### Crystals of two elements: densities of states near the Fermi level

Using r2SCAN in VASP, densities of states near the Fermi level were calculated for 16 crystals of two elements, and the table gives the results. The crystal structures were relaxed beforehand with another method, PBEsol. Mean atomic masses are taken from the formula and are not results of the calculations.

```
crystal           DOS within 0.2 eV of the Fermi level (states/eV per atom)  mean atomic mass (u)
AgRu (WC type)                                                          1.3                 104.5
FeCo2 (P-6m2)                                                           1.0                  57.9
LaSi (Pnma)                                                             0.8                  83.5
IrRu3 (Pmm2)                                                            0.8                 123.9
V2O3 (R-3c)                                                             0.7                  30.0
CoCu (C2/m)                                                             0.6                  61.2
SnSb5 (R32)                                                             0.5                 121.3
W3Mo5 (C2/m)                                                            0.5                 128.9
CaCu5 (P6/mmm)                                                          0.4                  59.6
NbNi3 (I4/mmm)                                                          0.4                  67.2
Li3Hg (Fm-3m)                                                           0.4                  55.4
Al4Rh3 (Cm)                                                             0.3                  59.5
Li3Ag2 (P4/mmm)                                                         0.3                  47.3
In2Au3 (P-3m1)                                                          0.2                 164.1
CaIn2 (P6_3/mmc)                                                        0.1                  89.9
GdAs (rock salt)                                                        0.1                 116.1
```

In this table the mean atomic mass and the density of states near the Fermi level show no clear relation.